Listed here are 8 films that contain palladium with their density of states near the Fermi level, surface energy and mean nearest-neighbour distance, calculated with PBEsol in VASP.

```
crystal         crystal structure    film  DOS within 0.2 eV of the Fermi level (states/eV per atom)  surface energy (J/m²)  mean nearest-neighbour distance (Å)
PdSeS(001)                 P2_1/c   8.7 Å                                                      0.305                    0.6                                 2.27
NiPdSi4(11-20)               R-3m   7.9 Å                                                      0.287                    1.1                                 2.36
PdSi(010)                    Pnma   5.2 Å                                                      0.397                    1.5                                 2.39
PdPtSi(010)                  C2/m   7.9 Å                                                      0.542                    1.6                                 2.42
AuPd(11-20)                  R-3m   8.5 Å                                                      1.033                    1.7                                 2.74
PdPtSi2(010)               Pmn2_1  11.1 Å                                                      0.308                    1.8                                 2.41
NiPd(11-20)                  R-3m   9.3 Å                                                      1.620                    2.1                                 2.50
PdPt(11-20)                  R-3m   8.2 Å                                                      1.938                    2.2                                 2.66
```

The largest mean nearest-neighbour distance in the table is that of AuPd(11-20), 2.74 Å. The smallest is that of PdSeS(001), 2.27 Å. There is a tendency for the mean nearest-neighbour distance to increase with the density of states near the Fermi level. For PdSeS(001) and NiPdSi4(11-20) the order is not as expected. PdSeS(001) has a higher density of states near the Fermi level (0.305 states/eV per atom against 0.287 states/eV per atom) and a smaller mean nearest-neighbour distance (2.27 Å against 2.36 Å).